**Table of change in volume per atom and substitution energy for point defects in crystals that contain bismuth**

This data set lists the change in volume per atom and substitution energy of 8 point defects in crystals that contain bismuth. All values were calculated with MACE-MPA-0 in MACE.

<table>
<tr><th>crystal</th><th>crystal structure</th><th>defect</th><th>change in volume (%)</th><th>substitution energy (eV)</th></tr>
<tr><td>Au4SnBi</td><td>R3</td><td>In-doped, cell of 24 atoms</td><td>−1.351</td><td>−0.183</td></tr>
<tr><td>YBi2BrO4</td><td>P4/mmm</td><td>S-doped, cell of 32 atoms</td><td>−1.529</td><td>2.193</td></tr>
<tr><td>Ni2BiAs</td><td>P-6m2</td><td>In-doped, cell of 32 atoms</td><td>−0.964</td><td>−0.224</td></tr>
<tr><td>Rh2Bi</td><td>antifluorite</td><td>Ge-doped, cell of 24 atoms</td><td>−2.279</td><td>−1.463</td></tr>
<tr><td>Nb3Bi</td><td>Pm-3n</td><td>Cd-doped, cell of 32 atoms</td><td>−0.008</td><td>0.695</td></tr>
<tr><td>Cs2AgBiBr6</td><td>Fm-3m</td><td>Te-doped, cell of 30 atoms</td><td>0.642</td><td>2.158</td></tr>
<tr><td>LaBi2</td><td>Cmce</td><td>Y-doped, cell of 24 atoms</td><td>−0.969</td><td>0.540</td></tr>
<tr><td>Cu3BiS3</td><td>P2_12_12_1</td><td>Cl-doped, cell of 28 atoms</td><td>0.047</td><td>−0.318</td></tr>
</table>

The largest change in volume per atom in the table belongs to Te-doped Cs2AgBiBr6 (0.642 %), and the smallest to Ge-doped Rh2Bi (−2.279 %). Sorting by change in volume per atom does not bring the values of substitution energy into any recognisable order.

All defects are neutral, and their energies refer to atoms exchanged with the pure elements.